Mean nearest-neighbour distance, density of states near the Fermi level and surface energy for a set of films that contain palladium

We calculated mean nearest-neighbour distance, density of states near the Fermi level and surface energy for 15 films that contain palladium. The method was PBEsol, and the program was VASP 6.6.1.

```
crystal         crystal structure    film  mean nearest-neighbour distance (Å)  DOS within 0.2 eV of the Fermi level (states/eV per atom)  surface energy (J/m²)
Au3Pd(100)                 I4/mmm   6.1 Å                                2.809                                                      0.377                  1.419
LuPd3(111)             Cu3Au type   9.3 Å                                2.792                                                      0.586                  1.713
InPd(110)               CsCl type  11.5 Å                                2.757                                                      0.430                  0.936
Mn3AuPd2(010)                Cmmm   6.0 Å                                2.685                                                      0.603                  1.734
Pd2Pt3(10-11)                R-3m   7.1 Å                                2.670                                                      1.814                  2.129
LaZnPd2(10-10)           P6_3/mmc   7.6 Å                                2.658                                                      0.571                  1.590
PdPtTe2(11-20)              P-3m1   4.2 Å                                2.625                                                      1.145                  0.533
AlPd(110)               CsCl type   6.5 Å                                2.588                                                      0.411                  1.407
CuPd3(100)                 I4/mmm   3.8 Å                                2.586                                                      1.678                  1.923
LiGaPd2(110)              Heusler   4.2 Å                                2.585                                                      0.367                  1.243
MnFeNiPd(110)                P4mm   7.6 Å                                2.450                                                      0.764                  2.034
CoPd(10-10)                  R-3m   6.1 Å                                2.447                                                      1.213                  1.992
NiPdGe(100)                P4/nmm   7.2 Å                                2.383                                                      0.444                  1.766
NiPdSi(11-20)                P3m1   7.9 Å                                2.327                                                      0.587                  1.583
Pd3B(001)                    Pnma   9.7 Å                                2.095                                                      0.398                  1.669
```

The mean nearest-neighbour distance ranges from 2.095 Å for Pd3B(001) to 2.809 Å for Au3Pd(100). Between the surface energy and the mean nearest-neighbour distance, this table shows no clear connection.